The following table gives formation energy and effective electron mass for 7 crystals of space group P4/mmm that contain oxygen. These are calculated values, obtained with GPAW 26.7.0 at the PBE level.

\begin{tabular}{lrr}
\hline
crystal & formation energy (eV/atom) & electron mass (mₑ) \\
\hline
ZrTiPb2O6 & -2.3341 & 0.792 \\
Ba3Ti2SnO9 & -2.7561 & 0.669 \\
NaCuO & -0.8701 & 0.537 \\
BaCaZr2O6 & -3.2148 & 0.512 \\
HfAl2GeO6 & -2.3116 & 0.430 \\
Ca2ZrPbO6 & -2.3027 & 0.320 \\
Ba2TiPbO6 & -2.3430 & 0.291 \\
\hline
\end{tabular}

The formation energy ranges from -3.2148 eV/atom for BaCaZr2O6 to -0.8701 eV/atom for NaCuO. Comparing effective electron mass with formation energy across the table shows no obvious pattern.